Density and formation energy of crystals that contain selenium

The table holds density and formation energy for 14 crystals that contain selenium. The values come from LDA calculations run in SIESTA.

```
crystal	density (g/cm³)	formation energy (eV/atom)
RbLiSe (P4/nmm)	3.87	-1.3467
MgCd2SeS2 (P3m1)	4.42	-0.9050
NbSe2F (P4/mmm)	4.58	-1.2506
TiSnSe2S2 (P3m1)	4.97	-0.8709
TiSnSe4 (P3m1)	5.79	-0.7274
HfSnSe2S2 (P2/m)	6.29	-0.9760
CdHgSeS (I-4m2)	6.66	-0.4197
BiAsTe2Se (R3m)	7.20	-0.1739
HfTiSe4 (Pc)	7.24	-1.1125
Cd4Te3Se (R-3m)	7.51	-0.2797
Pt2SnSe3S3 (Cm)	7.71	-0.4835
ReMoSe3S (P3m1)	8.11	-0.4694
ReWSe2S2 (P-6m2)	8.93	-0.5138
Re4Te5SeS2 (P3m1)	10.04	0.0933
```

The tendency is clear but not strict: a higher formation energy usually means a higher density. BiAsTe2Se goes against this: its formation energy is higher than that of ReWSe2S2 (-0.1739 eV/atom against -0.5138 eV/atom), yet its density is lower (7.20 g/cm³ against 8.93 g/cm³). Likewise, TiSnSe4 and HfTiSe4 do not follow the trend. Of the two, TiSnSe4 has the higher formation energy (-0.7274 eV/atom against -1.1125 eV/atom), while its density, 5.79 g/cm³, is lower than the 7.24 g/cm³ of HfTiSe4.